The maximum zone-centre phonon frequency without LO shift and elastic constant C33 of crystals of three elements

Calculations with PET-OMAD-S+D3(BJ), carried out in UPET, provide the maximum zone-centre phonon frequency without LO shift and elastic constant C33 of the 12 crystals of three elements listed in the table below.

\begin{tabular}{lrr}
\hline
crystal & max. phonon at Γ, no LO shift (cm⁻¹) & C33 (GPa) \\
\hline
Si2SnC3 (P3m1) & 864.61 & 442 \\
ZnSiN2 (R-3m) & 750.44 & 552 \\
Sc6GaN7 (R-3m) & 676.84 & 429 \\
MgSnN2 (I-42d) & 648.51 & 180 \\
Be2SeS (I-42d) & 643.87 & 143 \\
Be2TeS (P-4m2) & 595.03 & 133 \\
W4TeS7 (P3m1) & 431.81 & 100 \\
Mg4CdS5 (I-4m2) & 411.26 & 71 \\
Zn2PCl (P3m1) & 380.96 & 57 \\
Ga2AsP (P-4m2) & 351.88 & 111 \\
ScSbSe3 (R3m) & 271.53 & 79 \\
BaNa2S2 (P-3m1) & 228.13 & 60 \\
\hline
\end{tabular}

As a general tendency, rather than a rule, the crystals with a higher elastic constant C33 are also those with a higher maximum zone-centre phonon frequency without LO shift. Compared with Mg4CdS5, Ga2AsP has the higher elastic constant C33 (111 GPa against 71 GPa) and nevertheless the lower maximum zone-centre phonon frequency without LO shift (351.88 cm⁻¹ against 411.26 cm⁻¹), contrary to the tendency.

A further exception is found for ScSbSe3 and Zn2PCl. Although ScSbSe3 has the higher elastic constant C33 (79 GPa against 57 GPa), its maximum zone-centre phonon frequency without LO shift of 271.53 cm⁻¹ is lower than that of Zn2PCl, which is 380.96 cm⁻¹. Among these crystals, the maximum zone-centre phonon frequency without LO shift is highest for Si2SnC3 (864.61 cm⁻¹) and lowest for BaNa2S2 (228.13 cm⁻¹). The mean maximum zone-centre phonon frequency without LO shift is 691.93 cm⁻¹ for the 3 crystals that contain nitrogen and 464.34 cm⁻¹ for those that do not.